# Table of films with (001) faces with their surface energy and mean nearest-neighbour distance

For 16 films with (001) faces, the table gives surface energy and mean nearest-neighbour distance. Everything in it was computed with PET-MAD-S 1.6 in UPET 0.3.1.

```
crystal      crystal structure    film  surface energy (J/m²)  mean nearest-neighbour distance (Å)
PbCO3(001)                Pnma   4.3 Å                   0.32                               1.5114
GeO2(001)               rutile   4.3 Å                   2.47                               1.7718
MgWO4(001)                P2/c   4.9 Å                   0.93                               1.8008
TiO2(001)             P4_2/mnm   4.4 Å                   2.26                               1.8648
MgF2(001)               rutile   7.7 Å                   1.21                               1.9133
Ti2N(001)               rutile   6.1 Å                   2.94                               1.9750
WB(001)                   Cmcm  10.9 Å                   3.54                               2.0570
Nb3CN2(001)               Immm   4.7 Å                   2.24                               2.1511
ZrC(001)             rock salt   4.7 Å                   1.87                               2.2493
CuSe2(001)                Pnnm   9.5 Å                   0.39                               2.3779
ScP(001)             rock salt  10.5 Å                   0.86                               2.6210
Rh(001)                    fcc  17.2 Å                   2.61                               2.6597
WMo2(001)                 Fmmm  13.3 Å                   2.98                               2.6779
CuAu2(001)                C2/c   6.8 Å                   1.01                               2.7112
Nb(001)                    bcc  16.5 Å                   2.51                               2.8211
Ag(001)                    fcc  10.1 Å                   1.04                               2.8783
```

There's no clear trend linking the mean nearest-neighbour distance to the surface energy among these crystals. A similar surface energy doesn't mean a similar mean nearest-neighbour distance here. Ti2N(001) and WMo2(001) have 2.94 J/m² and 2.98 J/m², but 1.9750 Å and 2.6779 Å.